Below are density, band gap and mean nearest-neighbour distance for 9 crystals of space group C2 that contain phosphorus. All numbers come from PBE calculations run in SIESTA.

```
crystal         density (g/cm³)  band gap (eV)  mean nearest-neighbour distance (Å)
In3As2P                   5.042           0.00                                 2.63
Ga4In4Sb3As3P2            5.068           0.00                                 2.58
TaNb3P4                   7.558           0.00                                 2.54
Ta3NbP4                   9.888           0.00                                 2.54
Al3InAs2P2                3.575           1.65                                 2.44
Al2GaIn2P5                3.631           1.69                                 2.43
AlGa2InP4                 3.737           1.57                                 2.43
Sb2AsPO10                 4.444           1.77                                 1.75
Ta2AsPO10                 5.489           3.44                                 1.73
```

The band gap mostly runs against the mean nearest-neighbour distance here, with some exceptions. Compare Al3InAs2P2 with AlGa2InP4. The mean nearest-neighbour distance of Al3InAs2P2 is 2.44 Å, that of AlGa2InP4 2.43 Å, and yet the band gap of Al3InAs2P2 (1.65 eV) is larger than that of AlGa2InP4 (1.57 eV). For Sb2AsPO10 the mean nearest-neighbour distance is 1.75 Å and for Ta2AsPO10 it is 1.73 Å, nearly equal. The band gap, however, is 1.77 eV for Sb2AsPO10 and 3.44 eV for Ta2AsPO10. With PBE, calculated band gaps usually come out smaller than measured values.